**Crystals that contain antimony: calculated elastic constant C11, basal-plane lattice thermal conductivity at 300 K and Poisson's ratio**

Here we have 8 crystals that contain antimony, and for each of them the elastic constant C11, basal-plane lattice thermal conductivity at 300 K and Poisson's ratio as calculated with PBEsol. The calculations were run in the unnamed plane-wave code.

\begin{tabular}{lrrr}
\hline
crystal & C11 (GPa) & basal-plane lattice thermal conductivity at 300 K (W/(m K)) & Poisson's ratio \\
\hline
In7Sb2As4P (R3m) & 87 & 9.02 & 0.30 \\
In5SbAsP3 (R3m) & 97 & 10.44 & 0.30 \\
In4SbAsP2 (I-42m) & 80 & 14.70 & 0.30 \\
GaIn2SbAs2 (I-4m2) & 92 & 8.79 & 0.29 \\
Ga3In2Sb5 (R3m) & 83 & 9.73 & 0.28 \\
Ga4SbAs2P (R3m) & 121 & 21.55 & 0.26 \\
Ga6Sb2AsP3 (P3m1) & 127 & 19.70 & 0.25 \\
B3SbAsP (P3m1) & 293 & 199.52 & 0.16 \\
\hline
\end{tabular}

If we compare the elastic constant C11 with the Poisson's ratio, the one generally rises as the other falls, though not in every case. In5SbAsP3 does not fit this tendency: its elastic constant C11 is higher than that of Ga3In2Sb5 (97 GPa against 83 GPa), yet its Poisson's ratio is higher (0.30 against 0.28). Grouping by whether they contain indium, we find a mean Poisson's ratio of 0.29 for the 5 that do and 0.22 for those that do not.